### Calculated mean nearest-neighbour distance, maximum zone-centre phonon frequency without LO shift and minimum optical phonon frequency across crystals that contain silver

Listed below are 7 crystals that contain silver, each with its mean nearest-neighbour distance, maximum zone-centre phonon frequency without LO shift and minimum optical phonon frequency as calculated with PET-MAD-S 1.6 in UPET 0.3.1.

| crystal | mean nearest-neighbour distance (Å) | max. phonon at Γ, no LO shift (cm⁻¹) | min. optical phonon at Γ (cm⁻¹) |
|---|---|---|---|
| Y3AgAs2Te2 (P-4m2) | 2.813 | 242.76 | 14.7 |
| InAgCl2 (R-3m) | 2.883 | 177.29 | 38.8 |
| Al2CuAg (P-6m2) | 2.623 | 286.77 | 67.5 |
| Ag4AsCl (R-3m) | 2.669 | 205.56 | −27.5 |
| LuNb4AgO12 (P-1) | 1.876 | 953.85 | 38.7 |
| Ag2HgGe (F-43m) | 2.929 | 97.90 | 31.0 |
| AgSiPb (P6_3/mmc) | 2.906 | 212.43 | −30.2 |

With 2.929 Å, Ag2HgGe has the largest mean nearest-neighbour distance in the table, and LuNb4AgO12 has the smallest, at 1.876 Å. In general, a higher maximum zone-centre phonon frequency without LO shift goes with a smaller mean nearest-neighbour distance, though not in every case. For Y3AgAs2Te2, the maximum zone-centre phonon frequency without LO shift of 242.76 cm⁻¹ exceeds the 205.56 cm⁻¹ of Ag4AsCl, yet its mean nearest-neighbour distance is larger, 2.813 Å against 2.669 Å, contrary to the trend. A negative phonon frequency in the table should be read as an imaginary one. It follows that a structure showing such a frequency is not stable in its present form.